### Films that contain rhodium: density of states near the Fermi level and mean nearest-neighbour distance

The table lists density of states near the Fermi level and mean nearest-neighbour distance for 9 films that contain rhodium, calculated with PBEsol in GPAW.

```
crystal        crystal structure                     film  DOS within 0.2 eV of the Fermi level (states/eV per atom)  mean nearest-neighbour distance (Å)
BaRh2As2(101)             I4/mmm                   11.5 Å                                                      0.520                                 2.58
RhSn(001)                  P2_13                   10.3 Å                                                      0.523                                 2.64
RhGe(001)                  P2_13                    9.7 Å                                                      0.546                                 2.48
YRh(110)               CsCl type                    4.8 Å                                                      0.568                                 2.75
Fe2CoRh(110)              P4/mmm                    6.1 Å                                                      0.736                                 2.44
MnRh(110)              CsCl type                   12.7 Å                                                      0.967                                 2.56
Rh2Ru3(111)                    –  11 Å, Rh at the surface                                                      1.317                                 2.64
RhRu(11-20)              WC type                    8.1 Å                                                      1.672                                 2.56
PtRh(11-20)                 R-3m                    5.5 Å                                                      1.997                                 2.61
```

In this set of crystals, mean nearest-neighbour distance shows no clear dependence on density of states near the Fermi level. Mean nearest-neighbour distance ranges from 2.44 Å for Fe2CoRh(110) to 2.75 Å for YRh(110).